**Crystals that contain zirconium: mean nearest-neighbour distance and formation energy**

The calculations used SevenNet-l3i5 as implemented in SevenNet. They were carried out for 11 crystals that contain zirconium. The table gives the resulting mean nearest-neighbour distance and formation energy.

| crystal | mean nearest-neighbour distance (Å) | formation energy (eV/atom) |
|---|---|---|
| BaZrPb2O7 (Imma) | 2.22 | −1.81 |
| ZrHf (CsCl type) | 3.09 | 0.09 |
| ZrSiO4 (P2) | 1.73 | −2.95 |
| Sr2ZrTiO6 (I4/m) | 2.13 | −3.18 |
| Zr2TiO6 (I4/mmm) | 2.18 | −3.08 |
| ZrSiO4 (F-43m) | 1.69 | −2.98 |
| SrZr3Pb2O9 (P4/mmm) | 2.27 | −2.65 |
| Zr3HfO8 (Pmmm) | 2.21 | −3.32 |
| ZrNbCN (R3m) | 2.26 | −1.06 |
| BaSrZrPbO6 (F-43m) | 2.29 | −2.44 |
| Zr3CN2 (C2/m) | 2.31 | −1.48 |

ZrHf has the highest formation energy of the table, 0.09 eV/atom. Zr3HfO8 has the lowest, −3.32 eV/atom. Crystals with a larger mean nearest-neighbour distance mostly have a higher formation energy as well.

An exception appears with Zr3HfO8 and ZrSiO4 (P2). With 2.21 Å, Zr3HfO8 has the larger mean nearest-neighbour distance, while ZrSiO4 (P2) has 1.73 Å. The formation energy of Zr3HfO8, −3.32 eV/atom, is lower than the −2.95 eV/atom of ZrSiO4 (P2). A further counterexample is Sr2ZrTiO6 compared with ZrSiO4 (F-43m). The mean nearest-neighbour distance of Sr2ZrTiO6 is 2.13 Å. The mean nearest-neighbour distance of ZrSiO4 (F-43m) is 1.69 Å. Even so, the formation energy of Sr2ZrTiO6 is lower: −3.18 eV/atom for Sr2ZrTiO6 against −2.98 eV/atom for ZrSiO4 (F-43m). The 8 crystals that contain oxygen have a mean formation energy of −2.80 eV/atom. The others have a mean of −0.82 eV/atom.